## Mean nearest-neighbour distance, density and formation energy of crystals of space group Cc

Using PET-MAD-S 1.6 in UPET 0.3.1, we calculated the mean nearest-neighbour distance, density and formation energy of 11 crystals of space group Cc, and the results are listed below. The mean atomic mass is not a calculated result. It follows directly from the formula.

\begin{tabular}{lrrrr}
\hline
crystal & mean nearest-neighbour distance (Å) & density (g/cm³) & mean atomic mass (u) & formation energy (eV/atom) \\
\hline
Al3As2P & 2.406 & 3.3 & 44 & -0.653 \\
LiPSe2 & 2.374 & 3.7 & 49 & -0.593 \\
Ga2SeS2 & 2.324 & 4.1 & 57 & -0.786 \\
BaSeS & 2.588 & 4.3 & 83 & -1.663 \\
LiAsSe2 & 2.471 & 4.4 & 60 & -0.636 \\
NaHgAsS3 & 2.386 & 4.6 & 66 & -0.550 \\
ZrTi3Si4 & 2.488 & 4.6 & 43 & -0.825 \\
Zn2CdSe3 & 2.483 & 5.4 & 80 & -0.830 \\
Zn2Cd2SnTe5 & 2.720 & 5.5 & 111 & -0.441 \\
Cu3I2Br & 2.511 & 5.7 & 87 & -0.344 \\
BiSbTe3 & 2.897 & 6.7 & 143 & -0.109 \\
\hline
\end{tabular}

Of all entries, BiSbTe3 has the largest mean nearest-neighbour distance at 2.897 Å, and Ga2SeS2 has the smallest mean nearest-neighbour distance at 2.324 Å. On the whole, density and mean nearest-neighbour distance go together here: where the density is higher, the mean nearest-neighbour distance is usually larger too.

Exceptions exist. For Zn2CdSe3, the density is 5.4 g/cm³ and the mean nearest-neighbour distance 2.483 Å, for BaSeS they are 4.3 g/cm³ and 2.588 Å, so the density of Zn2CdSe3 is higher while its mean nearest-neighbour distance is smaller. A further exception is Ga2SeS2 compared with Al3As2P. Its density is higher, 4.1 g/cm³ against 3.3 g/cm³, but its mean nearest-neighbour distance of 2.324 Å is smaller than the 2.406 Å of Al3As2P.